### Results for crystals of space group Cmmm that contain oxygen: mean nearest-neighbour distance, formation energy and maximum zone-centre phonon frequency without LO shift

For 8 crystals of space group Cmmm that contain oxygen, mean nearest-neighbour distance, formation energy and maximum zone-centre phonon frequency without LO shift were calculated with SevenNet-0+D3(BJ) using SevenNet. The results are given below. Mean atomic mass is listed for reference. It is determined by the formula and not by the calculations.

| crystal | mean nearest-neighbour distance (Å) | mean atomic mass (u) | formation energy (eV/atom) | max. phonon at Γ, no LO shift (cm⁻¹) |
|---|---|---|---|---|
| Si3CO8 | 1.637 | 18.69 | -1.8518 | 1040.81 |
| GeSnO4 | 1.941 | 42.56 | -1.7465 | 775.57 |
| La2TaAlO7 | 2.124 | 54.34 | -2.8757 | 750.93 |
| La2ScTaO7 | 2.139 | 55.97 | -3.2809 | 735.32 |
| La2LuTaO7 | 2.147 | 67.79 | -3.3975 | 716.29 |
| GePbO4 | 1.959 | 57.30 | -1.2499 | 709.33 |
| LiLa4AgO8 | 2.101 | 57.03 | -2.7151 | 662.68 |
| Sr2I2O | 2.885 | 89.01 | -2.2578 | 343.21 |

The highest formation energy in the table belongs to GePbO4 (-1.2499 eV/atom), the lowest to La2LuTaO7 (-3.3975 eV/atom). On the whole, formation energy decreases as mean nearest-neighbour distance increases. Entries with a larger mean nearest-neighbour distance mostly show a lower formation energy. GePbO4 and Si3CO8 deviate from this tendency. GePbO4 has the larger mean nearest-neighbour distance of the two (1.959 Å against 1.637 Å), yet its formation energy is higher than that of Si3CO8 (-1.2499 eV/atom against -1.8518 eV/atom). Of the crystals in the table, 4 contain lanthanum. Their mean formation energy is -3.0673 eV/atom, compared with -1.7765 eV/atom for the others.